The table below lists the distance to the site's neighbours and density of states near the Fermi level of 11 carbon-doped crystals, all calculated with PBEsol in VASP.

```json
[
  {"crystal": "AlGaAsN", "crystal structure": "P3m1", "defect": "C-doped, cell of 36 atoms", "mean distance to neighbours (Å)": 2.032, "DOS within 0.4 eV of the Fermi level (states/eV per atom)": 0.114},
  {"crystal": "LaB6", "crystal structure": "Pm-3m", "defect": "C-doped, cell of 28 atoms", "mean distance to neighbours (Å)": 1.676, "DOS within 0.4 eV of the Fermi level (states/eV per atom)": 0.135},
  {"crystal": "InB2As2P", "crystal structure": "P3m1", "defect": "C-doped, cell of 24 atoms", "mean distance to neighbours (Å)": 2.139, "DOS within 0.4 eV of the Fermi level (states/eV per atom)": 0.180},
  {"crystal": "Sc3Te3N", "crystal structure": "P-62m", "defect": "C-doped, cell of 28 atoms", "mean distance to neighbours (Å)": 2.026, "DOS within 0.4 eV of the Fermi level (states/eV per atom)": 0.219},
  {"crystal": "Ta2NbN3", "crystal structure": "Amm2", "defect": "C-doped, cell of 30 atoms", "mean distance to neighbours (Å)": 2.215, "DOS within 0.4 eV of the Fermi level (states/eV per atom)": 0.228},
  {"crystal": "Nb2MoN3", "crystal structure": "P-6m2", "defect": "C-doped, cell of 24 atoms", "mean distance to neighbours (Å)": 2.194, "DOS within 0.4 eV of the Fermi level (states/eV per atom)": 0.245},
  {"crystal": "ZrN", "crystal structure": "rock salt", "defect": "C-doped, cell of 32 atoms", "mean distance to neighbours (Å)": 2.271, "DOS within 0.4 eV of the Fermi level (states/eV per atom)": 0.311},
  {"crystal": "MnB2", "crystal structure": "P6/mmm", "defect": "C-doped, cell of 24 atoms", "mean distance to neighbours (Å)": 1.632, "DOS within 0.4 eV of the Fermi level (states/eV per atom)": 0.336},
  {"crystal": "WMo3N4", "crystal structure": "P-3m1", "defect": "C-doped, cell of 32 atoms", "mean distance to neighbours (Å)": 2.161, "DOS within 0.4 eV of the Fermi level (states/eV per atom)": 0.377},
  {"crystal": "LiAgOs2O6", "crystal structure": "R32", "defect": "C-doped, cell of 40 atoms", "mean distance to neighbours (Å)": 2.068, "DOS within 0.4 eV of the Fermi level (states/eV per atom)": 0.549},
  {"crystal": "CrB", "crystal structure": "Cmcm", "defect": "C-doped, cell of 24 atoms", "mean distance to neighbours (Å)": 1.724, "DOS within 0.4 eV of the Fermi level (states/eV per atom)": 0.688}
]
```

C-doped ZrN has the largest distance to the site's neighbours in the table, at 2.271 Å, while C-doped MnB2 has the smallest distance to the site's neighbours, at 1.632 Å. There is no clear trend linking the distance to the site's neighbours to the density of states near the Fermi level in this set. Taking only the 4 crystals that contain boron, the mean distance to the site's neighbours is 1.793 Å. For the others it is 2.138 Å.